For 8 crystals that contain praseodymium I computed the net spin moment per atom outside the frozen 4f shells and band gap on the k-point mesh with PBE+U in VASP. The table gives the results. Zero stands for any gap under 0.1 eV. Only the mean atomic mass is not a calculated quantity here, since it follows from the formula.

| crystal | structure | mean atomic mass (u) | net moment per atom, without frozen 4f (μB) | gap on the k-point mesh (eV) |
|---|---|---|---|---|
| PrEuPt8C2 | P6/mmm | 156 | 0.583 | 0.00 |
| Pr3GdCo8P8 | P4/mmm | 65 | 0.655 | 0.00 |
| PrGdIn | Pnma | 138 | 2.617 | 0.00 |
| PrGdNi12P7 | P-6 | 58 | 0.338 | 0.00 |
| PrGdS3 | Cmcm | 79 | 1.400 | 0.65 |
| PrCo7O12 | Immm | 37 | 0.100 | 0.77 |
| Pr2NiO4 | P4_2/ncm | 58 | 0.000 | 2.66 |
| Sr6Pr2Fe4O15 | C2 | 47 | 0.000 | 2.98 |

Split by whether they contain oxygen, the crystals give mean band gaps on the k-point mesh of 2.14 eV (the 3 that do) and 0.13 eV (the rest). In general, where the band gap on the k-point mesh is larger, the net spin moment per atom outside the frozen 4f shells tends to be smaller. PrGdS3 and PrGdNi12P7 go against this. PrGdS3 has the larger band gap on the k-point mesh of the two (0.65 eV against 0.00 eV), but its net spin moment per atom outside the frozen 4f shells of 1.400 μB is larger than the 0.338 μB of PrGdNi12P7.